### Calculated values of degrees of spin polarisation near the Fermi level for crystals that contain tellurium

The following table reports calculated degrees of spin polarisation near the Fermi level for 7 crystals that contain tellurium, obtained with revTPSS in VASP 6.6.1. Prior to these calculations, the crystal structures were relaxed with PBE. The mean atomic mass is determined by the composition and is therefore not an outcome of the calculations.

| crystal | structure | mean atomic mass (u) | degree of spin polarisation (%) |
|---|---|---|---|
| MnTe | NiAs type | 91.27 | 13 |
| Cd2CoTeO6 | Fm-3m | 50.73 | 92 |
| Mn2TeS | R3m | 67.38 | 46 |
| CoPb2TeO6 | Fm-3m | 69.69 | 98 |
| CoGe2TeO6 | Fm-3m | 42.78 | 98 |
| FeTe | NiAs type | 91.72 | 36 |
| CrTe | NiAs type | 89.80 | 62 |

A mean degree of spin polarisation near the Fermi level of 96 % is found for the 3 crystals that contain oxygen, and one of 39 % for all others. A higher degree of spin polarisation near the Fermi level is, for most of the crystals, accompanied by a lower mean atomic mass. For CoPb2TeO6 and Cd2CoTeO6 the trend is reversed: CoPb2TeO6 has the higher degree of spin polarisation near the Fermi level of the two (98 % against 92 %), while its mean atomic mass is higher (69.69 u against 50.73 u).